Results for crystals that contain mercury: density, Poisson's ratio, transverse speed of sound and formation energy

Using SevenNet with SevenNet-l3i5, we computed the density, Poisson's ratio, transverse speed of sound and formation energy of 10 crystals that contain mercury. The table gives the values.

| crystal | structure | density (g/cm³) | Poisson's ratio | transverse speed of sound (km/s) | formation energy (eV/atom) |
|---|---|---|---|---|---|
| Hg6Sb3As | R-3m | 8.462 | 0.45 | 0.6 | 0.17 |
| Hg2SeS | P6_3mc | 7.339 | 0.37 | 1.3 | -0.17 |
| ZnHgTeSe | P3m1 | 6.524 | 0.34 | 1.5 | -0.36 |
| Cs2HgPbF6 | P4/mmm | 5.938 | 0.34 | 1.7 | -2.31 |
| CdHgTeS | P3m1 | 6.235 | 0.37 | 1.3 | -0.29 |
| Cu2HgSiO4 | Pmn2_1 | 6.917 | 0.38 | 1.9 | -1.16 |
| Zn2Hg2TeSe2S | R3m | 6.393 | 0.35 | 1.5 | -0.38 |
| Zn2CdHg3Te6 | P3m1 | 6.481 | 0.34 | 1.4 | -0.30 |
| MgHg2Te3 | I-4m2 | 6.157 | 0.34 | 1.4 | -0.40 |
| HfCu2HgS4 | I-42m | 6.055 | 0.39 | 1.5 | -0.61 |

As a tendency, a higher transverse speed of sound went with a lower formation energy in this table. The trend did not hold for ZnHgTeSe and MgHg2Te3: ZnHgTeSe had the higher transverse speed of sound (1.5 km/s, against 1.4 km/s for MgHg2Te3), but its formation energy, -0.36 eV/atom, was higher than that of MgHg2Te3, -0.40 eV/atom. The highest transverse speed of sound in the table was found for Cu2HgSiO4, at 1.9 km/s. The lowest transverse speed of sound was that of Hg6Sb3As, at 0.6 km/s.